Here you find calculated band gaps for 10 crystals that contain chromium. The method is SCAN, and the program is VASP 6.6.1. The crystal structures were relaxed beforehand with another method, rev-vdW-DF2. The mean atomic mass is taken from the formula. It is not a result of the calculations.

| crystal | mean atomic mass (u) | band gap (eV) |
|---|---|---|
| CrSBr (Pmmn) | 55 | 1.304 |
| CrMoO6 (Amm2) | 30 | 1.583 |
| CrSeS (P3m1) | 54 | 0.000 |
| CrS2 (CdI2 type) | 39 | 0.000 |
| CrMoO6 (P2_1/m) | 30 | 1.525 |
| CrBr3 (R-3) | 73 | 2.345 |
| CrTeO6 (Amm2) | 34 | 0.000 |
| CrWO6 (Amm2) | 41 | 1.083 |
| CrFeI3Br3 (R3) | 91 | 0.666 |
| CrFeBr3Cl3 (R3) | 57 | 1.123 |

3 crystals in the table contain sulfur. Their mean band gap is 0.435 eV. For the others, the mean is 1.189 eV. The band gap does not tell you much about the mean atomic mass here. We see no clear trend.